### Hydrogen interstitials: maximum shift of a host atom and defect formation energy

Using MACE 0.3.16 with MACE-MPA-0, the maximum shift of a host atom and defect formation energy were calculated for 8 hydrogen interstitials. The table below shows what came out.

```
crystal,crystal structure,defect,max. shift of a host atom (Å),defect formation energy (eV)
Au,bcc,"H interstitial, cell of 33 atoms",0.178,0.690
VAlC2,R3m,"H interstitial, cell of 29 atoms",0.195,-0.130
Li2TaNbO6,R3,"H interstitial, cell of 41 atoms",0.339,0.194
LiInTe2,I-42d,"H interstitial, cell of 33 atoms",0.384,0.825
GaP,R-3m,"H interstitial, cell of 29 atoms",0.429,0.305
Al2SbAs,R3m,"H interstitial, cell of 29 atoms",0.445,0.785
Si5Sn,P3m1,"H interstitial, cell of 37 atoms",0.550,0.827
GaAs,zinc blende,"H interstitial, cell of 33 atoms",0.555,1.167
```

Of all the crystals in the table, the H interstitial in GaAs has the highest defect formation energy, at 1.167 eV, and the H interstitial in VAlC2 has the lowest defect formation energy, at -0.130 eV. There is a tendency in the table: where the defect formation energy is higher, the maximum shift of a host atom is usually larger as well. It is a tendency, not a strict law, so some crystals may not follow it. The H interstitial in Au does not follow this pattern. Its defect formation energy of 0.690 eV is higher than the 0.194 eV of the H interstitial in Li2TaNbO6, yet its maximum shift of a host atom, 0.178 Å, is smaller than that of the H interstitial in Li2TaNbO6 (0.339 Å). It is instructive to compare the H interstitial in LiInTe2 with the H interstitial in Si5Sn. Their defect formation energy is almost the same (0.825 eV and 0.827 eV), yet the maximum shift of a host atom is 0.384 Å for the H interstitial in LiInTe2 and 0.550 Å for the H interstitial in Si5Sn.

We treat the defects as neutral, and we give their energies for an exchange of atoms with the pure elements.